Results for the density and volume per atom of crystals of space group P4/mmm that contain sulfur

The table lists the density and volume per atom of 9 crystals of space group P4/mmm that contain sulfur, calculated with PBE in the unnamed plane-wave code. The mean atomic mass was not a result of the calculations but followed from the chemical formula.

<table>
<tr><th>crystal</th><th>density (g/cm³)</th><th>volume per atom (Å³)</th><th>mean atomic mass (u)</th></tr>
<tr><td>Be6S</td><td>2.10</td><td>9.7</td><td>12</td></tr>
<tr><td>V2SO</td><td>4.91</td><td>12.7</td><td>37</td></tr>
<tr><td>Be3Cd2S</td><td>4.34</td><td>18.1</td><td>47</td></tr>
<tr><td>MgCd3S4</td><td>5.05</td><td>20.1</td><td>61</td></tr>
<tr><td>SiTeS</td><td>4.77</td><td>21.8</td><td>63</td></tr>
<tr><td>BeCd2S3</td><td>4.04</td><td>22.6</td><td>55</td></tr>
<tr><td>TlAgS2</td><td>6.78</td><td>23.1</td><td>94</td></tr>
<tr><td>Ga2SeS3</td><td>3.10</td><td>28.1</td><td>52</td></tr>
<tr><td>Ge2Bi2S</td><td>6.22</td><td>31.8</td><td>119</td></tr>
</table>

- The data showed a general tendency for the mean atomic mass to be higher where the volume per atom was larger.
- Against this tendency, the volume per atom of Ga2SeS3 (28.1 Å³) exceeded that of SiTeS (21.8 Å³), while the mean atomic mass of Ga2SeS3, at 52 u, was lower than that of SiTeS, at 63 u.
- The largest volume per atom in the table was found for Ge2Bi2S, at 31.8 Å³, and the smallest for Be6S, at 9.7 Å³.